The table covers 11 films with (010) faces. For each one it lists the minimum direct gap, surface energy, ionisation energy and electron affinity, as calculated in the unnamed code with PBEsol.

```json
[
  {"crystal": "CdGeN2(010)", "crystal structure": "Pna2_1", "film": "6.9 Å", "minimum direct gap (eV)": 1.35, "surface energy (J/m²)": 1.54, "ionisation energy (eV)": 5.810, "electron affinity (eV)": 4.712},
  {"crystal": "Al3AsP2(010)", "crystal structure": "Imm2", "film": "11.7 Å", "minimum direct gap (eV)": 1.53, "surface energy (J/m²)": 0.99, "ionisation energy (eV)": 5.516, "electron affinity (eV)": 4.547},
  {"crystal": "AlBP2(010)", "crystal structure": "Cm", "film": "6.6 Å", "minimum direct gap (eV)": 0.86, "surface energy (J/m²)": 1.03, "ionisation energy (eV)": 5.255, "electron affinity (eV)": 4.403},
  {"crystal": "AlGaO3(010)", "crystal structure": "Cc", "film": "5.6 Å", "minimum direct gap (eV)": 3.17, "surface energy (J/m²)": 1.10, "ionisation energy (eV)": 7.165, "electron affinity (eV)": 4.012},
  {"crystal": "AlIn4Sb2P3(010)", "crystal structure": "Cm", "film": "8.5 Å", "minimum direct gap (eV)": 1.07, "surface energy (J/m²)": 0.54, "ionisation energy (eV)": 5.026, "electron affinity (eV)": 3.958},
  {"crystal": "SrW2O6(010)", "crystal structure": "C2/m", "film": "4.4 Å", "minimum direct gap (eV)": 2.78, "surface energy (J/m²)": 1.08, "ionisation energy (eV)": 6.376, "electron affinity (eV)": 3.878},
  {"crystal": "AlIn4Sb5(010)", "crystal structure": "Cm", "film": "4.6 Å", "minimum direct gap (eV)": 1.33, "surface energy (J/m²)": 0.40, "ionisation energy (eV)": 4.880, "electron affinity (eV)": 3.759},
  {"crystal": "Cd4PbS5(010)", "crystal structure": "C2/m", "film": "3.9 Å", "minimum direct gap (eV)": 1.79, "surface energy (J/m²)": 0.40, "ionisation energy (eV)": 5.530, "electron affinity (eV)": 3.737},
  {"crystal": "SbPO4(010)", "crystal structure": "P2_1/m", "film": "14.6 Å", "minimum direct gap (eV)": 3.80, "surface energy (J/m²)": 0.17, "ionisation energy (eV)": 6.829, "electron affinity (eV)": 3.151},
  {"crystal": "Na3Ag2Cl5(010)", "crystal structure": "Immm", "film": "5.5 Å", "minimum direct gap (eV)": 2.26, "surface energy (J/m²)": 0.16, "ionisation energy (eV)": 5.321, "electron affinity (eV)": 3.060},
  {"crystal": "LaTaO4(010)", "crystal structure": "C2/c", "film": "5.7 Å", "minimum direct gap (eV)": 4.02, "surface energy (J/m²)": 1.14, "ionisation energy (eV)": 6.816, "electron affinity (eV)": 2.798}
]
```

A larger minimum direct gap usually goes with a higher ionisation energy in this table. This is a tendency, and it has exceptions. The tendency does not hold everywhere. Take Na3Ag2Cl5(010) and CdGeN2(010): Na3Ag2Cl5(010) has the larger minimum direct gap, 2.26 eV against 1.35 eV, but its ionisation energy of 5.321 eV is lower than the 5.810 eV of CdGeN2(010). The highest ionisation energy in the table belongs to AlGaO3(010), at 7.165 eV, and the lowest to AlIn4Sb5(010), at 4.880 eV.